## Calculated Debye temperature and shear modulus for crystals that contain nickel

The following Debye temperature and shear modulus values were obtained from MACE calculations with MACE-MPA-0. The set comprised 10 crystals that contain nickel. The mean atomic mass column was taken from the formula, not from the calculations.

| crystal | mean atomic mass (u) | elastic Debye temperature (K) | shear modulus (GPa) |
|---|---|---|---|
| NiAuBi2 (P-3m1) | 168.41 | 174.41 | 26.72 |
| Cd3Ni2Pt2Sn3 (Pm) | 120.09 | 207.38 | 28.41 |
| NiPd3Pt2SiGe2 (Pm) | 104.61 | 249.35 | 38.90 |
| Ni2PdPt (Cmmm) | 104.72 | 349.05 | 80.38 |
| ScNi4Pt (Cmmm) | 79.13 | 387.29 | 74.11 |
| Co5NiPd (Cm) | 65.68 | 470.59 | 96.57 |
| Al3NiIrRu (P4mm) | 72.15 | 482.61 | 107.77 |
| Al3NiRhRu (P4mm) | 57.27 | 531.36 | 103.97 |
| NiRuSi2 (Pmn2_1) | 53.98 | 532.91 | 98.24 |
| TiNiSi4 (P4/mmm) | 36.48 | 563.97 | 71.28 |

Crystals with a higher Debye temperature generally had a higher shear modulus as well. Against the tendency, TiNiSi4 shows a higher Debye temperature than Co5NiPd (563.97 K vs. 470.59 K), while its shear modulus is lower (71.28 GPa vs. 96.57 GPa). The shear modulus was highest for Al3NiIrRu (107.77 GPa) and lowest for NiAuBi2 (26.72 GPa). No conclusion was drawn on whether all listed crystals could be made, since calculations of this kind did not address that, and some were hypothetical.